Computed mean nearest-neighbour distance, c-axis product of resistivity and mean free path, maximum zone-centre phonon frequency without LO shift and Drude plasma energy of crystals that contain yttrium

For 7 crystals that contain yttrium, I calculated the mean nearest-neighbour distance, c-axis product of resistivity and mean free path, maximum zone-centre phonon frequency without LO shift and Drude plasma energy with r2SCAN, using the unnamed code. The values are collected below.

| crystal | mean nearest-neighbour distance (Å) | c-axis product of resistivity and mean free path (×10⁻¹⁶ Ω m²) | max. phonon at Γ, no LO shift (cm⁻¹) | Drude plasma energy (eV) |
|---|---|---|---|---|
| YIr2Si2 (I4/mmm) | 2.54 | 11.9 | 485 | 4.45 |
| YNi2P2 (I4/mmm) | 2.40 | 12.7 | 382 | 4.21 |
| YRu2Si2 (I4/mmm) | 2.52 | 10.0 | 401 | 4.68 |
| YAl2Si2 (P-3m1) | 2.59 | 104.4 | 382 | 4.73 |
| YTiSn (P4/nmm) | 2.97 | 37.5 | 227 | 2.39 |
| YTiGa (P4/nmm) | 2.84 | 23.5 | 251 | 2.65 |
| Li2YB2C (I4/mmm) | 1.94 | 32.4 | 1410 | 3.96 |

There is a general tendency for the mean nearest-neighbour distance to be smaller in crystals whose maximum zone-centre phonon frequency without LO shift is higher, with some departures. This does not hold for YIr2Si2 and YNi2P2. Although the maximum zone-centre phonon frequency without LO shift of YIr2Si2 is higher (485 cm⁻¹ compared with 382 cm⁻¹), its mean nearest-neighbour distance is larger (2.54 Å compared with 2.40 Å). The maximum zone-centre phonon frequency without LO shift ranges from 227 cm⁻¹ for YTiSn to 1410 cm⁻¹ for Li2YB2C.